### Calculated shear modulus, bulk modulus, lattice parameter a and formation energy for crystals of space group Fmm2 that contain phosphorus

Below you will find 8 crystals of space group Fmm2 that contain phosphorus. Their shear modulus, bulk modulus, lattice parameter a and formation energy were calculated with PET-OMat-S, and UPET was the program used.

```
crystal,shear modulus (GPa),bulk modulus (GPa),a (Å),formation energy (eV/atom)
Al6Ag2AsP3Te4,23.26,56.4,8.2030,-0.430
Ga4In4Sb5AsP2,25.50,45.4,8.7224,-0.141
Al4Sb2AsP,34.61,59.6,8.3695,-0.320
AlGa3Sb2P2,35.51,57.3,8.2764,-0.238
Al2Ga2AsP3,45.85,74.6,7.8723,-0.491
Al2Ga2P3N,54.91,92.7,7.4296,-0.535
Al2B2P3N,82.61,133.6,6.5846,-0.322
TaNbP2,123.05,195.2,6.6923,-0.956
```

As a general pattern, the formation energy tends to be higher where the lattice parameter a is larger. Some crystals may not follow it. Looking closely, Al2Ga2AsP3 and Al2B2P3N do not fit the pattern. The lattice parameter a is 7.8723 Å for Al2Ga2AsP3 and 6.5846 Å for Al2B2P3N, while the formation energy is -0.491 eV/atom for Al2Ga2AsP3 and -0.322 eV/atom for Al2B2P3N, so the formation energy of Al2Ga2AsP3 is lower. A quick scan shows that the formation energy ranges from -0.956 eV/atom for TaNbP2 up to -0.141 eV/atom for Ga4In4Sb5AsP2.